### Crystals that contain lanthanum: formation energy, net spin moment per atom and volume per atom

I ran PBEsol calculations in VASP on 12 crystals that contain lanthanum, and the table below collects their formation energy, net spin moment per atom and volume per atom. The column for mean atomic mass is derived from each formula, not computed.

| crystal | structure | formation energy (eV/atom) | net moment per atom (μB) | volume per atom (Å³) | mean atomic mass (u) |
|---|---|---|---|---|---|
| LaNdCl6 | P-6 | −2.40 | 0.38 | 25.1 | 62 |
| LiLaVAs2 | Pmmm | −0.70 | 0.41 | 19.0 | 69 |
| LaCoPS | P4/nmm | −1.19 | 0.09 | 17.5 | 65 |
| La2Fe3Ru3Si4 | P2/m | −0.58 | 0.32 | 15.3 | 72 |
| Li2LaNdO4 | I-4m2 | −2.75 | 0.38 | 14.8 | 45 |
| La4NiCuO8 | Cmmm | −2.73 | 0.06 | 13.9 | 58 |
| La2FeO4 | I4/mmm | −2.78 | 0.41 | 13.0 | 57 |
| LaCrO3 | R-3c | −2.90 | 0.00 | 11.4 | 48 |
| La2MnNiO6 | Fm-3m | −2.55 | 0.50 | 11.1 | 49 |
| La2MnAlO6 | P4/mmm | −3.06 | 0.33 | 11.0 | 46 |
| LaNi3B4O12 | R32 | −1.94 | 0.15 | 9.5 | 28 |
| LaGdC12 | Fm-3m | 1.88 | 0.49 | 9.1 | 31 |

Of all entries, La2MnNiO6 shows the largest net spin moment per atom, 0.50 μB. At the other end is LaCrO3, with 0.00 μB. The net spin moment per atom does not follow the formation energy in any clear way here.